Table of net spin moments per atom for crystals that contain manganese

Please find below the net spin moments per atom of 11 crystals that contain manganese, which I calculated with PBE in FLEUR. For the structures themselves, I relied on an earlier relaxation with PBEsol. Unlike the other columns, the mean atomic mass is taken from the formula rather than from the calculations.

| crystal | structure | net moment per atom (μB) | mean atomic mass (u) |
|---|---|---|---|
| MnO2 | Pnnm | 0.000 | 29.0 |
| MnSb | Cmcm | 0.000 | 88.3 |
| MnNi3 | P-6m2 | 0.000 | 57.8 |
| Sr2TiMnO6 | Fm-3m | 0.300 | 37.4 |
| Sr2MnWO6 | Fm-3m | 0.332 | 51.0 |
| Mn6ZnGeC2 | P4/mmm | 0.839 | 49.2 |
| MnNi2P | Heusler | 0.955 | 50.8 |
| SrMnPt | Imma | 1.228 | 112.5 |
| Na2Mn2BiAs | P4mm | 1.244 | 73.3 |
| Mn2PBr | P3m1 | 1.762 | 55.2 |
| Mn2Fe3Co3 | R-3m | 2.064 | 56.8 |

The mean atomic mass is 57.8 u for MnNi3 and 56.8 u for Mn2Fe3Co3, practically the same. The net spin moment per atom, by contrast, is 0.000 μB and 2.064 μB respectively. The net spin moment per atom does not follow the mean atomic mass in any clear way here. Taking separately the 3 crystals that contain oxygen, I find a mean net spin moment per atom of 0.211 μB, compared with 1.012 μB for the other crystals.